### Longitudinal speed of sound and lattice parameter a of crystals of the CsCl type: calculated values

The following table holds the longitudinal speed of sound and lattice parameter a of 16 crystals of the CsCl type. The values come from calculations in SevenNet with SevenNet-0.

| crystal | longitudinal speed of sound (km/s) | a (Å) |
|---|---|---|
| AlFe | 7.316 | 2.871 |
| NiB | 6.729 | 2.510 |
| TiRu | 5.775 | 3.086 |
| AlRu | 5.697 | 3.007 |
| ScCu | 4.868 | 3.255 |
| WMo | 4.580 | 3.179 |
| InRh | 4.436 | 3.242 |
| YZn | 3.966 | 3.581 |
| YIr | 3.788 | 3.438 |
| MnZn | 3.724 | 3.010 |
| ScCd | 3.711 | 3.546 |
| ScPt | 3.610 | 3.308 |
| GdCu | 3.351 | 3.509 |
| LaZn | 3.270 | 3.759 |
| LiGd | 3.210 | 3.753 |
| GdAg | 3.062 | 3.683 |

Across the table, the longitudinal speed of sound mostly decreases as the lattice parameter a increases. ScCu and MnZn depart from this tendency. The lattice parameter a of ScCu is larger (3.255 Å against 3.010 Å), but its longitudinal speed of sound is higher (4.868 km/s against 3.724 km/s). A further exception concerns YZn and ScPt: YZn has the larger lattice parameter a (3.581 Å against 3.308 Å), yet its longitudinal speed of sound is higher (3.966 km/s against 3.610 km/s). For the 3 crystals that contain gadolinium, the mean longitudinal speed of sound is 3.208 km/s. The remaining entries average 4.728 km/s.